Computed static permittivity and minimum optical phonon frequency for crystals that contain hafnium

We report here the static permittivity and minimum optical phonon frequency of 11 crystals that contain hafnium, as calculated at the LDA level in VASP 6.6.1.

| crystal | static relative permittivity | min. optical phonon at Γ (cm⁻¹) |
|---|---|---|
| HfRhSb (half-Heusler) | 21.33 | 165.6 |
| HfO2 (Pca2_1) | 20.38 | 127.8 |
| HfO2 (P2_1/c) | 16.87 | 125.7 |
| ZrHfO4 (P-4m2) | 42.40 | 118.0 |
| HfSnO4 (Cmmm) | 16.32 | 117.7 |
| ZrHfO4 (Cmmm) | 28.22 | 110.6 |
| HfO2 (rutile) | 25.08 | 97.8 |
| HfO2 (P4_2/mnm) | 25.07 | 97.7 |
| ZrHf3O8 (P2/m) | 26.60 | 80.8 |
| ZrHfO4 (Pmmn) | 42.76 | 53.1 |
| HfO2 (P3_121) | 4.39 | 23.1 |

- Within this set, the minimum optical phonon frequency does not vary with the static permittivity in any systematic way.
- Values of the static permittivity range from 4.39 for HfO2 (P3_121) to 42.76 for ZrHfO4 (Pmmn).
- The mean static permittivity is 34.99 for the 4 crystals that contain zirconium and 18.49 for those that do not.